Values of mean nearest-neighbour distance and minimum direct gap for crystals of four elements

Here we look at 10 crystals of four elements. For each one the table gives mean nearest-neighbour distance and minimum direct gap, calculated with PBEsol using VASP 6.6.1.

| crystal | mean nearest-neighbour distance (Å) | minimum direct gap (eV) |
|---|---|---|
| Sr2AlBiO6 (Fm-3m) | 2.10 | 0.3 |
| TiAl2PbO6 (P4/mmm) | 1.97 | 1.0 |
| Cd2SiSnP4 (I-4) | 2.36 | 1.2 |
| RbMg4As2P (P4/mmm) | 2.76 | 1.2 |
| LuAlGa2S6 (R3) | 2.39 | 1.3 |
| Ca2NbAlO6 (P4/mmm) | 2.03 | 1.7 |
| Mg10TeSe8S (Cm) | 2.55 | 1.8 |
| ZnInSiN3 (Cc) | 1.85 | 1.9 |
| Rb2YCuCl6 (Fm-3m) | 2.72 | 2.6 |
| LuYSc2O6 (P3m1) | 2.14 | 4.1 |

We find no clear trend connecting mean nearest-neighbour distance and minimum direct gap for these crystals. For the mean nearest-neighbour distance, the two ends of the range are RbMg4As2P and ZnInSiN3. RbMg4As2P sits at the top with 2.76 Å, and ZnInSiN3 sits at the bottom with 1.85 Å.